Computed data for crystals that contain silicon: density of states near the Fermi level, formation energy and density

All values in the table were calculated with r2SCAN in the unnamed plane-wave code and give the density of states near the Fermi level, formation energy and density of 11 crystals that contain silicon. These calculations do not show whether all of these crystals can be made, and some exist only on paper.

```
crystal             DOS within 0.2 eV of the Fermi level (states/eV per atom)  formation energy (eV/atom)  density (g/cm³)
TiVSi4 (Amm2)                                                           0.445                       -0.40              4.3
La2NiSiS6 (P4/mmm)                                                      0.247                       -1.32              4.8
CoNi2Si6 (I4/mmm)                                                       0.126                       -0.42              5.0
NbNiSi2Ge2 (C2)                                                         0.560                        0.08              6.7
Ti2PtMoSi4 (Pm)                                                         0.388                       -0.48              7.0
Nb2CuSi2 (Immm)                                                         0.424                       -0.55              7.0
SiPb (NiAs type)                                                        0.556                        0.61              7.8
Mo2SiGe (Cmmm)                                                          0.772                        0.13              8.2
CoPtSi2 (Pmc2_1)                                                        0.195                       -0.59              9.8
Ti2W2SiGe (P4mm)                                                        0.640                       -0.37              9.8
NiPtSiGe (P2_1/m)                                                       0.355                       -0.48             10.3
```

The density is highest for NiPtSiGe (10.3 g/cm³) and lowest for TiVSi4 (4.3 g/cm³). For these crystals, density and density of states near the Fermi level are not clearly related. Averaged over the 3 crystals that contain platinum, the density is 9.0 g/cm³. The remaining crystals average 6.7 g/cm³.